The table summarizes PBE0@PBE results from GPAW for the gap between filled and empty levels and maximum atomic spin moment of 9 point defects in crystals that contain aluminium. All calculations start from structures that had already been relaxed with r2SCAN.

| crystal | crystal structure | defect | gap between filled and empty levels (eV) | max. spin moment of an atom (μB) |
|---|---|---|---|---|
| LaY2AlO6 | R3 | 8.33% N | 2.992 | 0.25 |
| NbAlO4 | C2/m | 16.7% Sn | 2.795 | 0.41 |
| LuAl3O6 | R3 | Al vacancy (site 1 of 3), cell of 39 atoms | 2.507 | 0.30 |
| Zn3Al2S6 | R3 | As-doped, cell of 33 atoms | 2.361 | 0.28 |
| YAlO3 | R32 | Hf-doped, cell of 40 atoms | 1.937 | 0.37 |
| YAlGa4N6 | Cm | Ga vacancy (site 2 of 2), cell of 35 atoms | 1.887 | 0.25 |
| AlGa2N3 | Imm2 | Ga vacancy, cell of 29 atoms | 1.488 | 0.23 |
| Al4AsP3 | Pm | Al-on-P antisite (site 1 of 3), cell of 32 atoms | 1.162 | 0.20 |
| AlN | zinc blende | Al vacancy, cell of 53 atoms | 1.040 | 0.22 |

The gap between filled and empty levels spans from 1.040 eV for the Al vacancy in AlN up to 2.992 eV for LaY2AlO6 with 8.33% N. There is a general trend for the gap between filled and empty levels to be larger where the maximum atomic spin moment is larger. Hf-doped YAlO3 does not fit this tendency: its maximum atomic spin moment is larger than that of LaY2AlO6 with 8.33% N (0.37 μB against 0.25 μB), yet its gap between filled and empty levels is smaller (1.937 eV against 2.992 eV). Taken as a group, the 4 crystals that contain oxygen show a mean gap between filled and empty levels of 2.558 eV. For the remaining crystals the mean is 1.588 eV.